Tin-doped crystals: maximum atomic spin moment and substitution energy

The table below covers 6 tin-doped crystals. The maximum atomic spin moment and substitution energy in it were calculated with PBEsol, using VASP 6.6.1.

\begin{tabular}{lrrrr}
\hline
crystal & crystal structure & defect & max. spin moment of an atom (μB) & substitution energy (eV) \\
\hline
TaVO5 & P4/nmm & Sn-doped, cell of 28 atoms & 0.1 & 5.5 \\
K5CuSb2 & R-3m & Sn-doped, +1.2\% biaxial strain in the (0001) plane, cell of 32 atoms & 0.2 & 1.4 \\
Zn2CuAs2O8 & P-1 & Sn-doped, cell of 26 atoms & 0.4 & 1.2 \\
Na2Mn2SbAs & P4mm & Sn-doped, cell of 24 atoms & 2.3 & 0.6 \\
GaFe3 & Cu3Au type & Sn-doped, −0.75\% biaxial strain in the (001) plane, cell of 32 atoms & 2.3 & 0.9 \\
MgCoGeO4 & Imma & Sn-doped, cell of 28 atoms & 2.5 & 0.5 \\
\hline
\end{tabular}

There's a tendency here in the other direction. Where the substitution energy is higher, the maximum atomic spin moment is usually smaller. Here every defect is neutral, and the pure elements serve as the source and sink for the exchanged atoms.